# Crystals that contain fluorine: net spin moments per atom

The table collects revPBE results from SIESTA for the net spin moments per atom of 9 crystals that contain fluorine. The calculations start from structures relaxed with PBEsol. We take the mean atomic mass from the formula, so it does not depend on the calculations.

| crystal | net moment per atom (μB) | mean atomic mass (u) |
|---|---|---|
| Cr3C2F (P-4m2) | 0.604 | 33.2 |
| MnInF4 (P-43m) | 0.000 | 41.0 |
| MnHgF4 (P-43m) | 0.000 | 55.3 |
| TiCdH3F3 (Pmmm) | 0.048 | 27.5 |
| MnTlF4 (P-43m) | 0.000 | 55.9 |
| Fe3C2F (P-4m2) | 0.520 | 35.1 |
| MnAgF4 (P-43m) | 0.000 | 39.8 |
| NaLiCr2F8 (Immm) | 0.500 | 23.8 |
| V3C2F (P-4m2) | 0.332 | 32.6 |

The mean atomic mass mostly decreases as the net spin moment per atom increases: a larger net spin moment per atom usually comes with a lower mean atomic mass. Fe3C2F departs from this trend: its net spin moment per atom is larger than that of TiCdH3F3 (0.520 μB against 0.048 μB), yet its mean atomic mass is higher (35.1 u against 27.5 u). Another exception involves Cr3C2F and NaLiCr2F8. The net spin moment per atom of Cr3C2F is larger, at 0.604 μB compared with 0.500 μB, but its mean atomic mass of 33.2 u is higher than the 23.8 u of NaLiCr2F8. The mean net spin moment per atom is 0.000 μB among the 4 crystals that contain manganese and 0.401 μB among the others.